### Films that contain silicon: electron affinity, ionisation energy and band gap

Calculated values of electron affinity, ionisation energy and band gap follow for 12 films that contain silicon. Method: PBE+D3. Program: VASP 6.6.1. The input structures had already been relaxed using PBE.

\begin{tabular}{lrrrrr}
\hline
crystal & crystal structure & film & electron affinity (eV) & ionisation energy (eV) & band gap (eV) \\
\hline
MgSiO3(0001) & R-3 & 9.2 Å & 1.103 & 5.100 & 4.00 \\
SiCO4(110) & C222\_1 & 13.5 Å & 5.539 & 8.656 & 3.12 \\
SiO2(100) & P4\_12\_12 & 10.2 Å & 4.953 & 7.148 & 2.20 \\
SiC(110) & zinc blende & 9.3 Å, H-capped & 3.068 & 5.095 & 2.03 \\
Si3N4(0001) & P6\_3/m & 7.3 Å & 3.914 & 5.760 & 1.85 \\
Si2GeN4(010) & P2\_1/m & 6.0 Å & 4.706 & 6.169 & 1.46 \\
ZnSiN2(11-20) & R3m & 9.3 Å & 4.272 & 5.401 & 1.13 \\
Si3C(11-20) & R3m & 3.4 Å & 4.232 & 5.017 & 0.79 \\
SiGeN2O(010) & Cm & 4.5 Å & 5.611 & 6.289 & 0.68 \\
Si2PbC3(100) & Imm2 & 6.5 Å & 4.734 & 5.046 & 0.31 \\
Si3SnC4(11-20) & P3m1 & 8.1 Å & 4.657 & 4.943 & 0.29 \\
SiGeSn2(001) & C2/m & 15.0 Å, H-capped & 4.192 & 4.420 & 0.23 \\
\hline
\end{tabular}

The band gap ranges from 0.23 eV for SiGeSn2(001) to 4.00 eV for MgSiO3(0001). Sorting by ionisation energy roughly sorts by band gap too. A higher ionisation energy mostly means a larger band gap. Compare SiGeN2O(010) and SiC(110). Ionisation energy: 6.289 eV and 5.095 eV. Band gap: 0.68 eV and 2.03 eV. So SiGeN2O(010) has the higher ionisation energy but the smaller band gap. The ionisation energy of MgSiO3(0001) is 5.100 eV, close to the 5.017 eV of Si3C(11-20). The band gap is not close: 4.00 eV for MgSiO3(0001), 0.79 eV for Si3C(11-20). For crystals that contain oxygen (4 of them), the average band gap is 2.50 eV. For the others it is 1.01 eV.